### Films with (001) faces and their calculated surface energy, work function and maximum atomic spin moment

We consider 10 films with (001) faces. Their surface energy, work function and maximum atomic spin moment were calculated at the PBE level with VASP and are listed in the table.

```
crystal       crystal structure    film  surface energy (J/m²)  work function (eV)  max. spin moment of an atom (μB)
VCr2Te4(001)               C2/m  18.4 Å                  0.778                4.74                              3.49
LaMnSi2(001)               Cmcm   6.0 Å                  1.324                3.52                              2.99
FeNi2(001)               I4/mmm   5.3 Å                  2.069                4.60                              2.66
Fe3Ni2(001)                C2/m  11.0 Å                  2.257                4.59                              2.74
Fe2Ni3(001)                Immm  12.6 Å                  2.309                4.46                              2.71
Co(001)                   Fd-3m   7.6 Å                  2.391                4.37                              1.85
MnFe2(001)                 Fmmm  12.1 Å                  2.510                4.82                              2.31
Fe2Ru(001)                 Fmmm   6.2 Å                  2.537                4.66                              2.80
Fe(001)                     bcc  15.6 Å                  2.563                3.89                              2.96
Fe4B3(001)                 C2/c   7.5 Å                  3.331                4.48                              2.30
```

Of all entries, MnFe2(001) shows the largest work function and LaMnSi2(001) the smallest, at 4.82 eV and 3.52 eV respectively. No systematic connection between the surface energy and the work function is apparent in these results.